The table lists the density of states near the Fermi level and mean nearest-neighbour distance of 21 films with (0001) faces, calculated with PBEsol in Quantum ESPRESSO.

```json
[
  {"crystal": "Ru(0001)", "crystal structure": "hcp", "film": "10.6 Å", "DOS within 0.2 eV of the Fermi level (states/eV per atom)": 1.14, "mean nearest-neighbour distance (Å)": 2.586},
  {"crystal": "Co(0001)", "crystal structure": "hcp", "film": "13.9 Å", "DOS within 0.2 eV of the Fermi level (states/eV per atom)": 0.84, "mean nearest-neighbour distance (Å)": 2.414},
  {"crystal": "Pd(0001)", "crystal structure": "hcp", "film": "13.7 Å", "DOS within 0.2 eV of the Fermi level (states/eV per atom)": 2.30, "mean nearest-neighbour distance (Å)": 2.725},
  {"crystal": "Ti(0001)", "crystal structure": "–", "film": "12 Å, Ti at the surface", "DOS within 0.2 eV of the Fermi level (states/eV per atom)": 1.42, "mean nearest-neighbour distance (Å)": 2.747},
  {"crystal": "Co2Cu5(0001)", "crystal structure": "–", "film": "14 Å, Co at the surface", "DOS within 0.2 eV of the Fermi level (states/eV per atom)": 0.74, "mean nearest-neighbour distance (Å)": 2.504},
  {"crystal": "Au(0001)", "crystal structure": "hcp", "film": "12.0 Å", "DOS within 0.2 eV of the Fermi level (states/eV per atom)": 0.32, "mean nearest-neighbour distance (Å)": 2.859},
  {"crystal": "WPb2(0001)", "crystal structure": "P6_222", "film": "10.1 Å", "DOS within 0.2 eV of the Fermi level (states/eV per atom)": 0.85, "mean nearest-neighbour distance (Å)": 2.833},
  {"crystal": "Ti2O3(0001)", "crystal structure": "R-3c", "film": "9.3 Å", "DOS within 0.2 eV of the Fermi level (states/eV per atom)": 1.01, "mean nearest-neighbour distance (Å)": 1.927},
  {"crystal": "W2Mo5(0001)", "crystal structure": "R-3m", "film": "19.0 Å", "DOS within 0.2 eV of the Fermi level (states/eV per atom)": 0.70, "mean nearest-neighbour distance (Å)": 2.638},
  {"crystal": "IrRu2(0001)", "crystal structure": "CdI2 type", "film": "13.2 Å", "DOS within 0.2 eV of the Fermi level (states/eV per atom)": 1.17, "mean nearest-neighbour distance (Å)": 2.635},
  {"crystal": "La(0001)", "crystal structure": "–", "film": "12 Å, La at the surface", "DOS within 0.2 eV of the Fermi level (states/eV per atom)": 1.91, "mean nearest-neighbour distance (Å)": 3.534},
  {"crystal": "TiCoO3(0001)", "crystal structure": "R-3", "film": "18.4 Å", "DOS within 0.2 eV of the Fermi level (states/eV per atom)": 0.69, "mean nearest-neighbour distance (Å)": 1.892},
  {"crystal": "Rh(0001)", "crystal structure": "–", "film": "9 Å, Rh at the surface", "DOS within 0.2 eV of the Fermi level (states/eV per atom)": 1.99, "mean nearest-neighbour distance (Å)": 2.643},
  {"crystal": "Al3Cu2(0001)", "crystal structure": "P-3m1", "film": "10.0 Å", "DOS within 0.2 eV of the Fermi level (states/eV per atom)": 0.47, "mean nearest-neighbour distance (Å)": 2.477},
  {"crystal": "Zr(0001)", "crystal structure": "hcp", "film": "10.2 Å", "DOS within 0.2 eV of the Fermi level (states/eV per atom)": 1.55, "mean nearest-neighbour distance (Å)": 3.024},
  {"crystal": "Al2In(0001)", "crystal structure": "–", "film": "8 Å, Al at the surface", "DOS within 0.2 eV of the Fermi level (states/eV per atom)": 0.47, "mean nearest-neighbour distance (Å)": 3.044},
  {"crystal": "In(0001)", "crystal structure": "hcp", "film": "10.5 Å", "DOS within 0.2 eV of the Fermi level (states/eV per atom)": 0.35, "mean nearest-neighbour distance (Å)": 3.214},
  {"crystal": "Cd(0001)", "crystal structure": "hcp", "film": "16.9 Å", "DOS within 0.2 eV of the Fermi level (states/eV per atom)": 0.24, "mean nearest-neighbour distance (Å)": 2.939},
  {"crystal": "Mn3Sn(0001)", "crystal structure": "P6_3/mmc", "film": "8.5 Å", "DOS within 0.2 eV of the Fermi level (states/eV per atom)": 1.12, "mean nearest-neighbour distance (Å)": 2.518},
  {"crystal": "Zr3CN(0001)", "crystal structure": "R-3", "film": "21.1 Å", "DOS within 0.2 eV of the Fermi level (states/eV per atom)": 0.69, "mean nearest-neighbour distance (Å)": 2.225},
  {"crystal": "Y(0001)", "crystal structure": "–", "film": "11 Å, Y at the surface", "DOS within 0.2 eV of the Fermi level (states/eV per atom)": 2.45, "mean nearest-neighbour distance (Å)": 3.432}
]
```

Y(0001) has the highest density of states near the Fermi level in the table (2.45 states/eV per atom), and Cd(0001) has the lowest density of states near the Fermi level (0.24 states/eV per atom). Density of states near the Fermi level and mean nearest-neighbour distance show no consistent trend with respect to each other here. The density of states near the Fermi level of W2Mo5(0001) (0.70 states/eV per atom) is close to that of TiCoO3(0001) (0.69 states/eV per atom). Their mean nearest-neighbour distances, 2.638 Å and 1.892 Å, are not.